**Calculated band gap and effective electron mass of crystals of space group P-3m1**

The table lists the band gap and effective electron mass of 9 crystals of space group P-3m1. All values come from calculations with SCAN in GPAW. A separate method, PBE, supplies the relaxed crystal structures used here.

| crystal | band gap (eV) | electron mass (mₑ) |
|---|---|---|
| SrMg2Bi2 | 0.7 | 0.046 |
| SrMg2Sb2 | 1.3 | 0.312 |
| SrMg2As2 | 1.7 | 0.375 |
| SrMg2P2 | 1.8 | 0.403 |
| Cs2GaAgCl6 | 2.7 | 0.786 |
| Rb2SnF6 | 6.0 | 0.695 |
| Rb2GeF6 | 6.5 | 0.660 |
| Rb2ZrF6 | 7.5 | 3.520 |
| Rb2HfF6 | 7.8 | 0.575 |

In most pairs of crystals, the one with the larger band gap also has the larger effective electron mass. Rb2HfF6 runs against this trend. Its band gap is larger than that of Cs2GaAgCl6 (7.8 eV against 2.7 eV), yet its effective electron mass is smaller (0.575 mₑ against 0.786 mₑ).